The 10 crystals that contain titanium in the table come with their bulk modulus, shear modulus, elastic constant C33 and maximum zone-centre phonon frequency without LO shift. These are MACE-MPA-0 results from MACE 0.3.16.

| crystal | structure | bulk modulus (GPa) | shear modulus (GPa) | C33 (GPa) | max. phonon at Γ, no LO shift (cm⁻¹) |
|---|---|---|---|---|---|
| TiCo6AgC2 | P4/mmm | 199.50 | 89.2 | 370.23 | 610.12 |
| Sr2TiZnO6 | P4/mmm | 118.70 | 52.5 | 237.59 | 601.05 |
| TiZnAg2O4 | P-3m1 | 111.39 | 37.6 | 268.85 | 556.06 |
| BaTiO3 | R3m | 102.80 | 49.0 | 212.80 | 539.80 |
| Ti4ZnPbC2 | P-6m2 | 142.48 | 73.4 | 196.74 | 491.14 |
| TiCoSi2Ge2 | R3m | 115.05 | 56.7 | 228.13 | 384.83 |
| TiMnCu2S4 | I-42m | 68.73 | 17.7 | 83.31 | 371.18 |
| TiPdSi | P4/nmm | 129.37 | 54.3 | 162.43 | 355.11 |
| Ti2Co3Ag | R-3m | 153.49 | 51.5 | 180.33 | 336.47 |
| Zr6TiTe2 | P-62m | 107.48 | 40.8 | 144.34 | 213.79 |

The elastic constant C33 tends to follow the maximum zone-centre phonon frequency without LO shift. Higher values of one mostly come with higher values of the other. An example against the trend: TiMnCu2S4 has a maximum zone-centre phonon frequency without LO shift of 371.18 cm⁻¹, Ti2Co3Ag one of 336.47 cm⁻¹. The elastic constant C33 of TiMnCu2S4 is 83.31 GPa, which is lower than 180.33 GPa for Ti2Co3Ag. Compare TiCo6AgC2 and Sr2TiZnO6. The maximum zone-centre phonon frequency without LO shift is almost equal (610.12 cm⁻¹ and 601.05 cm⁻¹). The elastic constant C33 is clearly different (370.23 GPa and 237.59 GPa). 3 crystals in the table contain oxygen. Their mean maximum zone-centre phonon frequency without LO shift is 565.64 cm⁻¹, compared with 394.66 cm⁻¹ for the remaining ones.